Table of crystals of space group Pmm2 with their density and volume per atom

The following table collects calculated density and volume per atom for 10 crystals of space group Pmm2. We obtain them with revTPSS in VASP. The formula alone fixes the mean atomic mass, so this column does not depend on the calculations.

```
crystal,density (g/cm³),mean atomic mass (u),volume per atom (Å³)
Ca2Li2SbAs,3.417,48,23.5
PtIrW2,21.242,189,14.8
SiGeSn2,5.119,85,27.4
TiSnSeO2,5.362,56,17.2
GaB3As4,5.320,50,15.7
VWC2,11.005,65,9.8
ZnHgTeSe,6.869,118,28.6
TaCd2SbAs4,6.092,103,28.2
VCd2SbAs4,5.396,87,26.8
NbCd2SbAs4,5.438,92,28.2
```

The lowest density belongs to Ca2Li2SbAs (3.417 g/cm³), the highest density to PtIrW2 (21.242 g/cm³). The mean atomic mass and the density tend to rise together: a higher mean atomic mass usually comes with a higher density. Compare NbCd2SbAs4 with VWC2: the mean atomic mass is 92 u for NbCd2SbAs4 and 65 u for VWC2, while the density is 5.438 g/cm³ and 11.005 g/cm³. So the crystal with the higher mean atomic mass here has the lower density. Although the atoms of NbCd2SbAs4 are heavier, it is the less dense of the two, because they take up more room: 28.2 Å³ per atom against 9.8 Å³ for VWC2. Each step down the group raises the density, as the series VCd2SbAs4 5.396 g/cm³, NbCd2SbAs4 5.438 g/cm³, TaCd2SbAs4 6.092 g/cm³ shows.